Here we collect the work function and density of states near the Fermi level of 18 films with (001) faces. The values come from calculations with PBE, run in SIESTA. A separate relaxation with PBEsol gave the crystal structures used here.

| crystal | crystal structure | film | work function (eV) | DOS within 0.2 eV of the Fermi level (states/eV per atom) |
|---|---|---|---|---|
| WSi2(001) | I4/mmm | 11.7 Å | 4.379 | 0.50 |
| NbC(001) | rock salt | 6.7 Å | 3.327 | 0.38 |
| Ti2Pd3(001) | Cmcm | 6.8 Å | 3.991 | 0.98 |
| Ta2B(001) | Pbcn | 5.6 Å | 4.065 | 0.84 |
| NbO2(001) | C2/m | 18.9 Å | 2.549 | 0.38 |
| MoSi2(001) | I4/mmm | 15.6 Å | 4.379 | 0.25 |
| TaC(001) | rock salt | 11.1 Å | 3.406 | 0.32 |
| TaGe2(001) | Fddd | 4.4 Å | 4.103 | 0.56 |
| ScSi(001) | Cmcm | 5.5 Å | 3.321 | 1.06 |
| Hf3S4(001) | C2/m | 11.2 Å | 3.576 | 0.46 |
| NiSi(001) | Pnma | 5.5 Å | 4.114 | 0.58 |
| VNi2(001) | Immm | 15.0 Å | 4.536 | 1.09 |
| TiB(001) | Pnma | 9.1 Å | 3.334 | 0.71 |
| BeAu(001) | P2_13 | 9.3 Å | 4.862 | 0.26 |
| TiC(001) | rock salt | 12.9 Å | 4.337 | 0.14 |
| Ag(001) | fcc | 8.1 Å | 3.998 | 0.25 |
| Ni2SiGe(001) | P2_1 | 13.8 Å | 4.399 | 0.44 |
| HfN(001) | rock salt | 13.6 Å | 1.923 | 0.27 |

In this table, the work function of BeAu(001) is the largest, at 4.862 eV. That of HfN(001) is the smallest, at 1.923 eV. In this set, the work function does not follow the density of states near the Fermi level in any clear way.